Calculations with PBEsol, run in VASP 6.6.1, supplied the elastic constants C12 of the 7 crystals of space group I4/mmm collected in the table below. The mean atomic mass does not come from the calculations at all but simply from the composition in the formula.

| crystal | mean atomic mass (u) | C12 (GPa) |
|---|---|---|
| Y2SeO2 | 57.8 | 47.9 |
| Pb3SeS2 | 127.4 | 61.1 |
| LaAl4 | 49.4 | 62.0 |
| Sr2SiO4 | 38.2 | 94.2 |
| YCo2B2 | 45.7 | 112.3 |
| YRu2P2 | 70.6 | 135.6 |
| TaNi3 | 89.3 | 218.6 |

No consistent relation between the elastic constant C12 and the mean atomic mass emerges from these values.